# Minimum direct gaps in a set of crystals that contain oxygen

The following table holds calculated values. It gives the minimum direct gaps for 8 crystals that contain oxygen. The calculations used revPBE+D3 in SIESTA 5.4.2. All structures had already been relaxed with PBEsol. This is a different method from the one used for the values. The formula of each crystal gives its mean atomic mass. No calculation is involved in that value.

| crystal | structure | minimum direct gap (eV) | mean atomic mass (u) |
|---|---|---|---|
| LiBO2 | P2_1/c | 5.9 | 12.4 |
| Si2N2O | Cmc2_1 | 5.3 | 20.0 |
| BaAl2B2O7 | R32 | 5.0 | 27.1 |
| Lu2Si2O7 | C2/m | 5.0 | 47.1 |
| CaCdS2O8 | Amm2 | 4.2 | 28.7 |
| InGaZnO4 | R3m | 1.5 | 44.8 |
| GeO2 | rutile | 1.4 | 34.9 |
| AlInCdO4 | R3m | 1.2 | 45.5 |

As a rule, a larger minimum direct gap goes with a lower mean atomic mass in this table. Lu2Si2O7 and GeO2 go against this tendency. The minimum direct gap of Lu2Si2O7 is larger, at 5.0 eV against 1.4 eV. Yet its mean atomic mass is higher, at 47.1 u against 34.9 u. LiBO2 has the largest minimum direct gap in the table, at 5.9 eV. AlInCdO4 has the smallest, at 1.2 eV.